# Volume per atom and maximum zone-centre phonon frequency without LO shift for a set of crystals of space group Fm-3m

This table gives calculated values of volume per atom and maximum zone-centre phonon frequency without LO shift for 7 crystals of space group Fm-3m. The calculations were done with PET-OMat-S+D3(BJ) in UPET 0.3.1. The mean atomic mass is fixed by the formula alone, so it does not depend on the calculations.

```
crystal	volume per atom (Å³)	mean atomic mass (u)	max. phonon at Γ, no LO shift (cm⁻¹)
Ba2TiSnO6	13.627	54	732.50
Ba2ZrTiO6	13.839	51	765.18
Ca6GeO8	13.906	29	513.60
K2TlAgF6	18.523	50	407.94
Ag2SnBr6	29.304	90	225.60
Cs2TiCl6	30.035	58	315.44
Cs2CaZnBr6	32.965	85	198.46
```

The highest maximum zone-centre phonon frequency without LO shift in this table is that of Ba2ZrTiO6, 765.18 cm⁻¹, while the lowest is that of Cs2CaZnBr6, 198.46 cm⁻¹. As a rule, crystals with a higher maximum zone-centre phonon frequency without LO shift have a smaller volume per atom, though there are exceptions.

Not every pair follows this. The volume per atom of Ba2ZrTiO6 (13.839 Å³) is larger than that of Ba2TiSnO6 (13.627 Å³), even though Ba2ZrTiO6 has a higher maximum zone-centre phonon frequency without LO shift, 765.18 cm⁻¹ against 732.50 cm⁻¹. The 3 crystals that contain oxygen have a mean maximum zone-centre phonon frequency without LO shift of 670.43 cm⁻¹, while the rest have a mean of 286.86 cm⁻¹.